### Calculated lattice parameter c, lattice parameter b and mean nearest-neighbour distance for crystals of space group Pnma that contain platinum

For this part of the report, 7 crystals of space group Pnma that contain platinum were calculated with PET-MAD-S 1.6 in UPET, and their lattice parameter c, lattice parameter b and mean nearest-neighbour distance are given in the table.

| crystal | c (Å) | b (Å) | mean nearest-neighbour distance (Å) |
|---|---|---|---|
| PtSi | 5.9525 | 3.56 | 2.4305 |
| PtGe | 6.0794 | 3.73 | 2.4987 |
| TiPtSi | 7.3132 | 3.83 | 2.4671 |
| HfPtSi | 7.5175 | 3.90 | 2.5513 |
| ZrPtSi | 7.5678 | 3.93 | 2.5773 |
| YPt | 5.5784 | 4.46 | 2.8935 |
| Sc2Pt | 8.1607 | 4.52 | 2.6807 |

When the crystals were compared, those with a larger lattice parameter b mostly also had a larger mean nearest-neighbour distance. This did not hold for TiPtSi and PtGe. The lattice parameter b of TiPtSi was larger, 3.83 Å against 3.73 Å, yet its mean nearest-neighbour distance was smaller, 2.4671 Å against 2.4987 Å. The largest mean nearest-neighbour distance in the table was found for YPt, at 2.8935 Å, while the smallest mean nearest-neighbour distance was that of PtSi, at 2.4305 Å. Along the series TiPtSi 2.4671 Å, ZrPtSi 2.5773 Å, HfPtSi 2.5513 Å, in which one element moved down its group, the mean nearest-neighbour distance did not follow a single direction.